### Table of volumes per atom for crystals of three elements

The data set covers 12 crystals of three elements. Their volumes per atom are computed values, from PBEsol calculations run in the unnamed code. Mean atomic masses are included for reference and are derived from the formulae, not from the calculations.

| crystal | structure | mean atomic mass (u) | volume per atom (Å³) |
|---|---|---|---|
| Ti7CN6 | R-3m | 30.79 | 9.4 |
| NbMoN2 | P-6m2 | 54.22 | 10.3 |
| ZrW3O8 | P1 | 64.23 | 10.4 |
| Co2Pd3Si10 | I4/mmm | 47.87 | 14.3 |
| La5YO9 | Cm | 61.83 | 15.5 |
| TaNbAl6 | P4/mmm | 54.47 | 15.6 |
| Zn3SeS2 | P-3m1 | 56.54 | 16.6 |
| Ge2SeS3 | C2 | 53.40 | 24.4 |
| Si3Ge9Sn4 | P3m1 | 75.80 | 25.0 |
| LaPtSn | half-Heusler | 150.90 | 26.1 |
| Rb2WCl6 | Fm-3m | 63.05 | 26.6 |
| RbGaTe2 | P6_3/mmc | 102.60 | 31.6 |

Crystals with a higher mean atomic mass generally also have a larger volume per atom, although the pattern is not without exceptions. The trend does not hold for ZrW3O8 and Ge2SeS3. Although ZrW3O8 has the higher mean atomic mass of the two (64.23 u versus 53.40 u), its volume per atom of 10.4 Å³ is smaller than that of Ge2SeS3 (24.4 Å³). Of the crystals listed, Ti7CN6 has the smallest volume per atom (9.4 Å³) and RbGaTe2 the largest (31.6 Å³).